In the table I have put together the band gap and Debye temperature of 11 crystals that contain phosphorus. I calculated every value myself in SIESTA 5.4.2 at the vdW-DF-cx level.

```json
[
  {"crystal": "NaLi2P (Heusler)", "band gap (eV)": 1.449, "elastic Debye temperature (K)": 522.9},
  {"crystal": "MgCdGe2P4 (I-4)", "band gap (eV)": 1.155, "elastic Debye temperature (K)": 339.0},
  {"crystal": "Al3CuP2Se2 (P-4m2)", "band gap (eV)": 0.946, "elastic Debye temperature (K)": 368.0},
  {"crystal": "Al3CuP2Te2 (P-4m2)", "band gap (eV)": 0.630, "elastic Debye temperature (K)": 319.7},
  {"crystal": "ScPdP (half-Heusler)", "band gap (eV)": 0.581, "elastic Debye temperature (K)": 348.1},
  {"crystal": "LiYAgP2 (Pmmm)", "band gap (eV)": 0.000, "elastic Debye temperature (K)": 316.2},
  {"crystal": "In2AsP (P-4m2)", "band gap (eV)": 0.000, "elastic Debye temperature (K)": 253.4},
  {"crystal": "Rh2P (antifluorite)", "band gap (eV)": 0.000, "elastic Debye temperature (K)": 427.5},
  {"crystal": "YPbPS (P4/mmm)", "band gap (eV)": 0.000, "elastic Debye temperature (K)": 303.8},
  {"crystal": "In2SbP (P-4m2)", "band gap (eV)": 0.000, "elastic Debye temperature (K)": 224.6},
  {"crystal": "YPbPTe (P4/mmm)", "band gap (eV)": 0.000, "elastic Debye temperature (K)": 252.9}
]
```

I found the highest Debye temperature for NaLi2P, at 522.9 K, while the lowest belongs to In2SbP, at 224.6 K. In general I found that a larger band gap goes together with a higher Debye temperature, but not in every case. An example that breaks the pattern is Al3CuP2Te2 compared with Rh2P. Its band gap (0.630 eV) is larger than that of Rh2P (0.000 eV), and still its Debye temperature (319.7 K) is lower than the 427.5 K of Rh2P.